Calculated density of states near the Fermi level, density and volume per atom for 15 crystals of space group Imm2 are tabulated here. Method: rev-vdW-DF2, program: CP2K. The mean atomic mass is not a calculated result. It follows from the formula.

```
crystal     DOS within 0.2 eV of the Fermi level (states/eV per atom)  density (g/cm³)  mean atomic mass (u)  volume per atom (Å³)
NiCuRu                                                            1.6            10.12                  74.4                12.213
TiTaCo2Ru2                                                        1.2            11.00                  91.5                13.813
TiTaVGe3                                                          0.8             7.99                  82.9                17.228
TiTaVSi3                                                          0.7             6.29                  60.7                16.012
La2AlPtSn2                                                        0.7             7.54                 122.9                27.080
BiSbTe2Se                                                         0.6             6.90                 133.0                32.015
SbAsTe2Se                                                         0.6             6.17                 106.2                28.596
InSbTe2Se                                                         0.5             6.28                 114.2                30.173
TiTaVC3                                                           0.4             8.71                  52.6                10.034
ZrHfTiN3                                                          0.4             8.92                  59.9                11.155
ZrHfNbN3                                                          0.3             9.83                  67.4                11.396
TiTaVB3                                                           0.3             7.79                  52.0                11.084
Si2SnC3                                                           0.3             4.04                  35.2                14.461
TaSi2C3                                                           0.2             6.54                  45.5                11.568
Ge5Sn                                                             0.1             5.10                  80.3                26.127
```

The volume per atom is largest for BiSbTe2Se and smallest for TiTaVC3, at 32.015 Å³ and 10.034 Å³. Where the volume per atom is larger, the mean atomic mass is higher in most cases. Si2SnC3 and ZrHfTiN3 run against this: Si2SnC3 has the larger volume per atom (14.461 Å³ against 11.155 Å³), yet its mean atomic mass is lower, 35.2 u against 59.9 u. Whether every crystal here can actually be made is not settled by calculations of this kind. Some are known only on paper.